## Crystals of space group P-6m2 that contain oxygen: band gaps

We report here the band gaps of 8 crystals of space group P-6m2 that contain oxygen, as calculated at the B3LYP level in VASP. All calculations were carried out on structures relaxed beforehand with PBEsol. The mean atomic mass is not a calculated quantity but follows directly from the chemical formula.

| crystal | band gap (eV) | mean atomic mass (u) |
|---|---|---|
| LaScO3 | 3.3 | 46.4 |
| KSrGeO3F | 4.7 | 38.0 |
| La2ScAlO6 | 5.2 | 44.6 |
| Y2ScAlO6 | 5.1 | 34.6 |
| KSrCO3F | 6.2 | 29.4 |
| ScAlIn2O6 | 4.3 | 39.8 |
| ScAlBi2O6 | 2.8 | 58.6 |
| KSrSiO3F | 4.9 | 31.7 |

A larger band gap is, on the whole, accompanied by a lower mean atomic mass. The comparison of La2ScAlO6 with KSrGeO3F runs counter to this trend. Although La2ScAlO6 has the larger band gap of the two (5.2 eV against 4.7 eV), its mean atomic mass is higher (44.6 u against 38.0 u). At 6.2 eV, the band gap of KSrCO3F is the largest in the set. The smallest value, 2.8 eV, belongs to ScAlBi2O6.